# Calculated band gaps of crystals that contain silicon

For 14 crystals that contain silicon, the table gives the band gaps. These are calculated values, obtained with HSE03 in the unnamed plane-wave code. Structures were relaxed with PBEsol first, and the properties were then calculated on those fixed structures with a different method. No calculation is behind the mean atomic mass. It is fixed by the composition given in the formula.

\begin{tabular}{lrrr}
\hline
crystal & structure & band gap (eV) & mean atomic mass (u) \\
\hline
Si4SnC & P1 & 0.43 & 40.51 \\
Ru2SiGe & P2\_1 & 0.47 & 75.71 \\
Si9Ge5 & R3m & 0.76 & 43.99 \\
SiGe3 & P-4m2 & 0.78 & 61.49 \\
Si4GeSn & P-1 & 0.84 & 50.61 \\
HfSiC2 & P6\_3mc & 1.49 & 57.65 \\
ZrSiGe2O8 & Cmm2 & 3.86 & 32.71 \\
HfSiGe2O8 & Cmm2 & 3.90 & 39.99 \\
In2SiGeO7 & Cm & 4.02 & 40.21 \\
Zn4SiGeO8 & I-4 & 4.03 & 35.02 \\
LaTaSi2O8 & I-4m2 & 4.41 & 42.00 \\
Mg2TiSiO6 & R3 & 4.99 & 22.06 \\
SiO2 & P4\_12\_12 & 7.10 & 20.03 \\
Si3CO8 & C2 & 7.58 & 18.69 \\
\hline
\end{tabular}

At 7.58 eV, Si3CO8 tops the table in band gap, while Si4SnC sits at the bottom with 0.43 eV. There is a general tendency for a larger band gap to go with a lower mean atomic mass. Do not expect it to hold for every pair. Compare HfSiC2 with Si4SnC. The band gap is 1.49 eV for HfSiC2 and 0.43 eV for Si4SnC, so HfSiC2 has the larger band gap. Even so, its mean atomic mass is higher: 57.65 u against 40.51 u. Among these crystals, 8 contain oxygen. Their mean band gap is 4.99 eV, while the rest have a mean band gap of 0.80 eV.